For 9 crystals of space group P4/mmm we calculated the density of states near the Fermi level and elastic constant C33 with PBEsol in VASP 6.6.1, and the results are in the table below. The mean atomic mass is not a calculated result. It follows directly from the formula.

| crystal | mean atomic mass (u) | DOS within 0.2 eV of the Fermi level (states/eV per atom) | C33 (GPa) |
|---|---|---|---|
| ZrAl | 59 | 0.75 | 155.3 |
| MnPt | 125 | 0.58 | 257.7 |
| Ti2Al5W | 52 | 0.53 | 209.6 |
| Ti2SnBrN3 | 48 | 0.45 | 305.9 |
| InCuSn2 | 104 | 0.45 | 63.4 |
| MgZr2As3Cl | 67 | 0.32 | 194.2 |
| InCuPt2 | 142 | 0.26 | 258.7 |
| AlPt5P | 148 | 0.14 | 386.6 |
| WMoSi4 | 65 | 0.09 | 543.6 |

The highest elastic constant C33 in the table belongs to WMoSi4 (543.6 GPa), the lowest elastic constant C33 to InCuSn2 (63.4 GPa). There is a rough trend that the density of states near the Fermi level is lower where the elastic constant C33 is higher.

The trend breaks for MnPt and InCuSn2. MnPt has an elastic constant C33 of 257.7 GPa and InCuSn2 one of 63.4 GPa, yet the density of states near the Fermi level is 0.58 states/eV per atom for MnPt and 0.45 states/eV per atom for InCuSn2, so higher for MnPt. The elastic constant C33 hardly differs between MnPt (257.7 GPa) and InCuPt2 (258.7 GPa). The density of states near the Fermi level does, though: 0.58 states/eV per atom for MnPt, 0.26 states/eV per atom for InCuPt2.